Calculated volume per atom, density and effective electron mass of 11 crystals that contain oxygen. Method PBE+U+D3(BJ)-ATM, program unnamed. The mean atomic mass is not calculated but taken from the formula.

| crystal | structure | volume per atom (Å³) | density (g/cm³) | electron mass (mₑ) | mean atomic mass (u) |
|---|---|---|---|---|---|
| Ti2SiSnO8 | I-4m2 | 11.0 | 4.669 | 1.3 | 30.9 |
| ScAlCu2O4 | P-3m1 | 11.5 | 4.757 | 0.5 | 32.9 |
| BaSc2TiO6 | R32 | 13.2 | 4.674 | 1.1 | 37.1 |
| ZrGeO4 | P4/nbm | 10.4 | 6.038 | 1.1 | 38.0 |
| BaSc2ZrO6 | R32 | 13.2 | 5.205 | 0.7 | 41.4 |
| HfTiSiSnO8 | I-4m2 | 11.5 | 6.007 | 0.9 | 41.8 |
| ScInCu2O4 | P-3m1 | 13.4 | 5.432 | 0.4 | 43.9 |
| BaSc2SnO6 | R32 | 13.5 | 5.428 | 0.4 | 44.2 |
| BaSc2HfO6 | R32 | 13.2 | 6.319 | 0.5 | 50.2 |
| Hf2SiSnO8 | I-4m2 | 12.1 | 7.215 | 0.5 | 52.6 |
| ZnSn3O4 | I4mm | 17.2 | 5.846 | 0.3 | 60.7 |

Of all entries, Hf2SiSnO8 has the highest density and Ti2SiSnO8 the lowest density, with 7.215 g/cm³ and 4.669 g/cm³. On the whole, the higher the mean atomic mass, the higher the density. An exception is BaSc2SnO6: its mean atomic mass is higher than that of ZrGeO4 (44.2 u against 38.0 u), yet its density is lower (5.428 g/cm³ against 6.038 g/cm³). BaSc2SnO6 has heavier atoms than ZrGeO4 yet is less dense. The reason is the volume per atom, 13.5 Å³ against 10.4 Å³. In BaSc2TiO6 4.674 g/cm³, BaSc2ZrO6 5.205 g/cm³, BaSc2HfO6 6.319 g/cm³, one element moves down its group and density rises at each step. Whether each of these crystals can be made is not shown by such calculations, and some are known only on paper.